### Films that contain lutetium compared by mean nearest-neighbour distance, work function and surface energy

Here we turn to 9 films that contain lutetium. Their mean nearest-neighbour distance, work function and surface energy, as calculated with PBEsol in VASP, are listed in the table that follows.

```
crystal            crystal structure    film  mean nearest-neighbour distance (Å)  work function (eV)  surface energy (J/m²)
LuSc2N3(10-10)                 P-3m1  11.2 Å                                 2.12                3.62                    3.4
LuNi4As2(001)               P4_2/mnm   9.3 Å                                 2.39                4.45                    1.8
LuOs2Si2(100)                 I4/mmm   6.2 Å                                 2.49                4.58                    2.7
Lu3NiPt2Bi3(010)                Imm2  13.7 Å                                 2.73                3.70                    1.2
Lu2Pt2BiSb(11-20)                R3m   6.9 Å                                 2.74                3.98                    1.3
LuGa3(111)                Cu3Au type   7.2 Å                                 2.84                4.16                    1.2
Lu2MgGa(110)                 Heusler   7.5 Å                                 3.01                3.91                    1.1
LuIn3(111)                Cu3Au type   7.8 Å                                 3.14                4.04                    0.8
BaLu2Zr(11-20)                 P-6m2   3.5 Å                                 3.23                2.65                    1.0
```

In the table, LuSc2N3(10-10) has the highest surface energy and LuIn3(111) the lowest, with values of 3.4 J/m² and 0.8 J/m² respectively. On the whole, crystals with a larger mean nearest-neighbour distance tend to have a lower surface energy, although the trend is not without exceptions. LuOs2Si2(100) is one case that doesn't fit. Its mean nearest-neighbour distance of 2.49 Å is larger than the 2.39 Å of LuNi4As2(001). Its surface energy of 2.7 J/m² is higher than the 1.8 J/m² of LuNi4As2(001).